Calculated mean nearest-neighbour distance and surface energy of films with (001) faces that contain sulfur

The following table contains calculated values of the mean nearest-neighbour distance and surface energy for 14 films with (001) faces that contain sulfur. The calculations were performed in SevenNet with SevenNet-0.

```
crystal,crystal structure,film,mean nearest-neighbour distance (Å),surface energy (J/m²)
HfSO(001),P2_13,8.5 Å,2.15,1.232
MnS2(001),Pa-3,10.9 Å,2.23,0.626
RuS2(001),Pa-3,8.4 Å,2.23,0.490
ScS(001),rock salt,7.7 Å,2.56,0.483
KMnS2(001),C2/c,7.3 Å,2.39,0.456
BaZrS3(001),Pnma,13.9 Å,2.61,0.425
Ti2FeS4(001),C2/m,15.8 Å,2.33,0.403
GaMo4S8(001),F-43m,4.8 Å,2.36,0.313
SnS2(001),Fd-3m,7.9 Å,2.54,0.264
Li2SO4(001),P2_1/c,7.9 Å,1.61,0.253
ReTeS(001),F-43m,15.3 Å,2.48,0.251
PtS2(001),Pnnm,9.2 Å,2.30,0.214
TaCuS3(001),Pnma,5.8 Å,2.29,0.154
TaInSe2S2(001),P2_1/c,6.3 Å,2.40,0.012
```

The mean nearest-neighbour distance ranges from 1.61 Å for Li2SO4(001) to 2.61 Å for BaZrS3(001). Comparing mean nearest-neighbour distance with surface energy across the table does not reveal a consistent trend.